We calculated the density and mean nearest-neighbour distance of 13 crystals that contain platinum with PET-OMAD-S, using UPET. The table collects the results. The mean atomic mass is not a calculated result. It follows from the formula.

```
crystal,structure,density (g/cm³),mean nearest-neighbour distance (Å),mean atomic mass (u)
PtIr3,Pmmn,22.48,2.692,192.94
ZnAuPt4,P-6,19.13,2.729,173.78
GaPt2Sb,Pmn2_1,13.65,2.584,145.41
Ni2Pt3,P-3m1,16.42,2.465,140.53
Pt2SiSn,Pmn2_1,13.15,2.531,134.24
Y2Zn2AuPt,P4mm,10.13,2.841,116.77
Cs2PtBr6,Fm-3m,5.22,2.761,104.48
Pd5Pt3Si4Ge4,Cm,10.31,2.453,95.01
PdPtSi2,Pmn2_1,10.10,2.423,89.42
Be2PtRu,P4/mmm,12.08,2.401,78.54
CsKPtC2,P2/c,5.06,2.131,78.22
Ni3PtSi4,Pm,7.95,2.303,60.44
Al10Co3PtRh,Pm,5.31,2.434,49.64
```

Crystals with a higher density mostly have a higher mean atomic mass too. Be2PtRu and Cs2PtBr6 go against this. Be2PtRu has the higher density, 12.08 g/cm³ to 5.22 g/cm³, while its mean atomic mass of 78.54 u is lower than the 104.48 u of Cs2PtBr6. Volume per atom: 33.253 Å³ for Cs2PtBr6, 10.799 Å³ for Be2PtRu. Density is mean atomic mass over this volume, so although the atoms of Cs2PtBr6 are heavier, the larger volume makes it the less dense of the two. Compare Al10Co3PtRh with CsKPtC2 as well. The density is higher for Al10Co3PtRh (5.31 g/cm³) than for CsKPtC2 (5.06 g/cm³), and still the mean atomic mass of Al10Co3PtRh is lower: 49.64 u against 78.22 u. Why is CsKPtC2 less dense than Al10Co3PtRh when its atoms are heavier? Density is mean atomic mass divided by volume per atom, and the volume per atom of CsKPtC2 is 25.663 Å³, against 15.527 Å³ for Al10Co3PtRh. That larger volume decides it. The density ranges from 5.06 g/cm³ for CsKPtC2 up to 22.48 g/cm³ for PtIr3. Whether all of these crystals can be made is not something these calculations show. Some are known only on paper.